Calculated formation energies of crystals of three elements

In GPAW 26.7.0, with PBEsol, the formation energies were calculated for 8 crystals of three elements, and the table reports the results. From the formula alone follows the mean atomic mass, which is therefore not a calculated quantity.

| crystal | structure | formation energy (eV/atom) | mean atomic mass (u) |
|---|---|---|---|
| Fe2CoAg | Cmmm | 0.2538 | 69.6 |
| Ni2BC | Pmma | 0.2524 | 35.1 |
| Li6SiTe | Pmmm | −0.3271 | 24.7 |
| Zr2TaC | P6_3/mmc | −0.3330 | 93.9 |
| ScAlAs2 | Pnma | −0.7269 | 55.4 |
| Rb5PBr2 | P4/mmm | −0.8886 | 77.3 |
| K5LiSe3 | P-62m | −0.9863 | 48.8 |
| MgSn3O4 | Pm | −1.5221 | 55.6 |

No clear link between the formation energy and the mean atomic mass appears among these crystals.